Bulk modulus and formation energy of crystals that contain iron

The table below lists the bulk modulus and formation energy of 17 crystals that contain iron. All values were calculated with PET-OMat-S in UPET 0.3.1.

```
crystal,structure,bulk modulus (GPa),formation energy (eV/atom)
Ti4FeCo3,Im-3m,158.34,-0.4007
FeCo6Ni,Pm,173.85,0.0118
MnFeCo3Pd3,Amm2,139.26,-0.0105
MnFe2Ni5Pt4,Pmm2,176.88,-0.2012
Fe4Co2SiGe,P-4m2,215.83,-0.2677
Na4Fe4As3P,Pmm2,41.68,-0.3259
Fe2NiPt5,I4/mmm,157.04,-0.2087
FeCoNi6,Fm-3m,169.46,-0.0350
Fe3Co2,C2/m,175.05,-0.0340
CdFe2Co4Si,R-3m,179.04,-0.0856
Fe3Ni5,Amm2,240.90,-0.0166
Fe3Co3Pd,R3,156.26,0.0534
Fe2Ni2Ru,I4mm,177.28,0.0551
NbFeP,half-Heusler,193.79,-0.6691
MnFeNi2Ge2,P-3m1,124.90,-0.2028
Fe11NiPt4,Pmmm,137.66,-0.1026
Fe2NiPt,Pmmm,177.24,-0.1458
```

The formation energy did not follow the bulk modulus in any recognizable way among these crystals.